The table below lists the electron affinity and mean nearest-neighbour distance of 17 films with (11-20) faces, calculated with PBE in GPAW.

| crystal | crystal structure | film | electron affinity (eV) | mean nearest-neighbour distance (Å) |
|---|---|---|---|---|
| AlCuO2(11-20) | P6_3/mmc | 4.3 Å | 3.366 | 1.823 |
| Rb2PtC2(11-20) | P-3m1 | 11.0 Å | 1.337 | 2.104 |
| InN(11-20) | wurtzite | 5.4 Å | 4.822 | 2.110 |
| Cs2PtC2(11-20) | P-3m1 | 8.6 Å | 1.628 | 2.165 |
| NaYF4(11-20) | R-3m | 7.9 Å | 1.564 | 2.195 |
| Zn2SeS(11-20) | P3m1 | 7.9 Å | 3.683 | 2.335 |
| LiCl(11-20) | wurtzite | 11.8 Å | 1.719 | 2.343 |
| AlInP2(11-20) | R3m | 6.1 Å | 4.789 | 2.404 |
| MgCdSeS(11-20) | R3m | 6.3 Å | 3.822 | 2.468 |
| PbClF(11-20) | P6_3/mmc | 6.4 Å | 2.869 | 2.504 |
| Cd2HgSeS2(11-20) | P3m1 | 8.5 Å | 4.577 | 2.532 |
| Ga2InBiAs2(11-20) | P3m1 | 4.3 Å | 3.738 | 2.547 |
| GaInSbAs(11-20) | R3m | 4.4 Å | 3.776 | 2.551 |
| GaIn2As3(11-20) | P3m1 | 8.5 Å | 4.055 | 2.569 |
| CdHg2Te2S(11-20) | P3m1 | 6.8 Å | 4.200 | 2.682 |
| CsMgCl3(11-20) | P6_3/mmc | 7.5 Å | 2.023 | 2.694 |
| Tl3ICl2(11-20) | P-6m2 | 9.2 Å | 2.747 | 3.074 |

Of the crystals in the table, InN(11-20) had the largest electron affinity (4.822 eV) and Rb2PtC2(11-20) the smallest electron affinity (1.337 eV). We found no clear connection between the mean nearest-neighbour distance and the electron affinity of these crystals. The mean electron affinity was 4.236 eV among the 5 crystals that contain indium and 2.795 eV among the rest. The mean nearest-neighbour distance hardly separated Rb2PtC2(11-20) (2.104 Å) from InN(11-20) (2.110 Å). The electron affinity did: 1.337 eV for Rb2PtC2(11-20), 4.822 eV for InN(11-20).